**Calculated mean nearest-neighbour distance and formation energy for crystals that contain silicon**

GPAW 26.7.0 was used with WC to calculate mean nearest-neighbour distance and formation energy. The calculations cover 12 crystals that contain silicon. The table below gives the results.

\begin{tabular}{lrrr}
\hline
crystal & structure & mean nearest-neighbour distance (Å) & formation energy (eV/atom) \\
\hline
In2Si & antifluorite & 2.88 & 0.2245 \\
Mg8SiGe3 & Pm-3m & 2.75 & -0.2616 \\
K2PtSi2 & P-3m1 & 2.64 & 0.0554 \\
TiMoSiGe & P3m1 & 2.58 & -0.3606 \\
TiMoSi2 & P-6m2 & 2.57 & -0.4154 \\
Mo3Si & Pm-3n & 2.51 & -0.3524 \\
Re3Si & Pm-3n & 2.49 & 0.2424 \\
Fe6SiPb & R-3m & 2.37 & 0.0464 \\
VNiSi & half-Heusler & 2.35 & -0.3611 \\
WSiC2 & P3m1 & 1.93 & 0.2892 \\
SiC & Imm2 & 1.74 & 0.2084 \\
SiO2 & P6\_222 & 1.62 & -2.7621 \\
\hline
\end{tabular}

The mean nearest-neighbour distance does not follow the formation energy in any clear way here. For In2Si, the mean nearest-neighbour distance is 2.88 Å. No other crystal in the table reaches this value. At the other end, SiO2 has the smallest mean nearest-neighbour distance, 1.62 Å.